I calculated the volume per atom, band gap and formation energy of 11 crystals that contain tantalum with r2SCAN+D3(BJ)-ATM, using the unnamed code, and the values are collected below.

\begin{tabular}{lrrr}
\hline
crystal & volume per atom (Å³) & band gap (eV) & formation energy (eV/atom) \\
\hline
Ta5Nb (P2/m) & 17.90 & 0.00 & 0.0040 \\
Ta2Se5 (Cmmm) & 28.02 & 0.00 & -0.4612 \\
TaC (rock salt) & 11.05 & 0.00 & -0.7495 \\
TaPBr8 (P2/m) & 29.32 & 0.41 & -0.8339 \\
TaAsBr8 (P2/m) & 30.10 & 0.57 & -0.9129 \\
TaSbBr8 (P2/m) & 31.79 & 0.48 & -1.0097 \\
TaBiBr8 (P2/m) & 32.46 & 0.75 & -1.0730 \\
HfTaSeS3 (P3m1) & 21.71 & 0.00 & -1.4646 \\
KLiTaNbO6 (R3) & 12.37 & 3.31 & -2.8260 \\
RbTaO3 (Amm2) & 13.17 & 2.78 & -2.8707 \\
Ba2ScTaO6 (Fm-3m) & 13.88 & 3.64 & -3.5487 \\
\hline
\end{tabular}

Replacing one element by the next in its group, as in TaPBr8 0.41 eV, TaAsBr8 0.57 eV, TaSbBr8 0.48 eV, TaBiBr8 0.75 eV, moves the band gap up and down rather than steadily. Broadly, the band gap falls as the formation energy rises across the table, though not in every case. TaAsBr8 and HfTaSeS3 go against this. TaAsBr8 has the higher formation energy of the two (-0.9129 eV/atom against -1.4646 eV/atom), but its band gap of 0.57 eV is larger than the 0.00 eV of HfTaSeS3. Taking the 3 crystals that contain oxygen separately, I get a mean band gap of 3.24 eV. The other crystals average 0.28 eV.